The density and mean nearest-neighbour distance of crystals of space group P4/nmm, as calculated

Here are 14 crystals of space group P4/nmm with their density and mean nearest-neighbour distance, calculated with PBEsol using VASP.

```
crystal,density (g/cm³),mean nearest-neighbour distance (Å)
MgHgBi,9.582,3.005
MgCuBi,7.904,2.778
LiAl2Cu2,4.013,2.509
PdSi,7.997,2.461
Mn2Sb,8.275,2.615
TiPbN2,8.338,2.048
BaCdAsF,6.325,2.698
CoCu,9.366,2.429
ThSeO,9.711,2.625
Li2CeP2,4.348,2.496
Na2LaBiSb,5.804,3.010
TiTa,11.104,2.797
RbCaAs,3.253,3.115
ZnAlFe2Co4,8.262,2.416
```

RbCaAs has the largest mean nearest-neighbour distance in the table, at 3.115 Å, and TiPbN2 the smallest, at 2.048 Å. As far as this table goes, knowing the density tells you little about the mean nearest-neighbour distance.